# Computed mean nearest-neighbour distance and band gap in a set of sheets that contain germanium

Calculations with r2SCAN in GPAW gave the mean nearest-neighbour distance and band gap of 10 sheets that contain germanium, which are collected in the table.

```
crystal	mean nearest-neighbour distance (Å)	band gap (eV)
GeSn2Te5Se	2.8000	0.00
GeSn2TeSe5	2.6605	0.00
GeSn2Te6	2.8769	0.00
GeBi2S4	2.6982	0.19
GeBi2Se4	2.8195	0.20
GeSb2Se4	2.7676	0.26
GeSnTeSe	2.6763	1.11
ScGeBiS4	2.6429	1.48
MgGeBr6	2.5202	2.01
Hf2GeSnO6	2.0471	3.47
```

As a tendency, the crystals whose mean nearest-neighbour distance is larger show a smaller band gap. Against the tendency, GeBi2Se4 shows a larger mean nearest-neighbour distance than GeSn2TeSe5 (2.8195 Å against 2.6605 Å) together with a larger band gap (0.20 eV against 0.00 eV). Averaged over the 5 crystals that contain selenium, the band gap is 0.31 eV, against 1.43 eV for the remaining crystals. A nearly equal mean nearest-neighbour distance (2.6605 Å for GeSn2TeSe5, 2.6429 Å for ScGeBiS4) does not bring an equal band gap here: the values are 0.00 eV and 1.48 eV.